For 13 crystals that contain selenium, the Poisson's ratio, volume per atom, band gap and Young's modulus were calculated with PBE. The program used was Quantum ESPRESSO. The table below shows the results.

| crystal | structure | Poisson's ratio | volume per atom (Å³) | band gap (eV) | Young's modulus (GPa) |
|---|---|---|---|---|---|
| Sr4SeO3 | Pm-3m | 0.2211 | 21.710 | 2.585 | 103.9 |
| Mg3HgSeS3 | P3m1 | 0.3486 | 24.886 | 0.777 | 46.2 |
| LiInSe | P4/mmm | 0.2872 | 25.893 | 0.000 | 30.9 |
| Zn2CdHgSe4 | P-42m | 0.3324 | 26.701 | 0.237 | 51.8 |
| Zn6Te4SeS | C222 | 0.2891 | 26.774 | 0.956 | 62.4 |
| MgSe | wurtzite | 0.3436 | 26.929 | 2.548 | 42.3 |
| Pb4SeS3 | Pm-3m | 0.2623 | 27.882 | 0.421 | 72.6 |
| Pb3SeS2 | I4/mmm | 0.2624 | 28.057 | 0.435 | 71.9 |
| Sr4SeS3 | Pm-3m | 0.2281 | 28.634 | 2.442 | 75.9 |
| HgCdSe2 | P-4m2 | 0.3541 | 30.307 | 0.000 | 38.0 |
| Pb4TeSe3 | Pm-3m | 0.2571 | 31.458 | 0.289 | 64.5 |
| Hg4TeSe3 | P-43m | 0.3537 | 32.272 | 0.000 | 35.2 |
| Cd6Te5Se | P31m | 0.3394 | 35.276 | 0.507 | 35.3 |

When the crystals are compared by Young's modulus, those with a higher Young's modulus mostly have a lower Poisson's ratio. Mg3HgSeS3 and LiInSe do not follow this tendency. Mg3HgSeS3 has the higher Young's modulus (46.2 GPa against 30.9 GPa), but its Poisson's ratio is higher (0.3486 against 0.2872).

Measured band gaps are usually larger than those calculated with PBE.